For 14 crystals of space group C2/m I give here the volume per atom and formation energy. The values come from my own calculations with RPBE, run in SIESTA 5.4.2. Of the quantities listed, only the mean atomic mass is not a calculated value, because it is given by the formula. Because RPBE usually overestimates volumes slightly, the densities it gives are slightly too low.

| crystal | mean atomic mass (u) | volume per atom (Å³) | formation energy (eV/atom) |
|---|---|---|---|
| Pd3Bi2Se2 | 127.88 | 23.50 | -0.3497 |
| Ba3In2Sb4 | 125.41 | 39.21 | -0.8169 |
| Ba3Cd2Sb4 | 124.87 | 36.86 | -0.8357 |
| Pd3BiSbSe2 | 115.42 | 22.76 | -0.3536 |
| TaMo7 | 106.57 | 16.33 | -0.0646 |
| Pd3Sb2Se2 | 102.96 | 22.25 | -0.3319 |
| TaPb2BiS6 | 99.67 | 26.29 | -0.6087 |
| BaCu2As2 | 82.85 | 22.13 | -0.5388 |
| BaNi2As2 | 80.91 | 21.24 | -0.6548 |
| HfTi2N3 | 52.71 | 10.63 | -1.7308 |
| Ti2SiGe | 49.11 | 15.96 | -0.4645 |
| Sc3In2N5 | 43.45 | 12.47 | -1.0056 |
| Ti7C2N5 | 30.65 | 9.97 | -1.5500 |
| Mg3ZnO4 | 25.29 | 10.17 | -2.3029 |

- Of the crystals listed, Ba3In2Sb4 has the largest volume per atom, 39.21 Å³, and Ti7C2N5 the smallest, 9.97 Å³.
- A larger volume per atom mostly goes with a higher mean atomic mass in this table.
- Compare Ba3Cd2Sb4 and Pd3Bi2Se2. Although the volume per atom of Ba3Cd2Sb4 (36.86 Å³) is larger than that of Pd3Bi2Se2 (23.50 Å³), the mean atomic mass of Ba3Cd2Sb4 (124.87 u) is lower than that of Pd3Bi2Se2 (127.88 u).
- TaPb2BiS6 and Pd3BiSbSe2 depart from the tendency as well. Although TaPb2BiS6 has the larger volume per atom of the two (26.29 Å³ versus 22.76 Å³), its mean atomic mass (99.67 u) is lower than that of Pd3BiSbSe2 (115.42 u).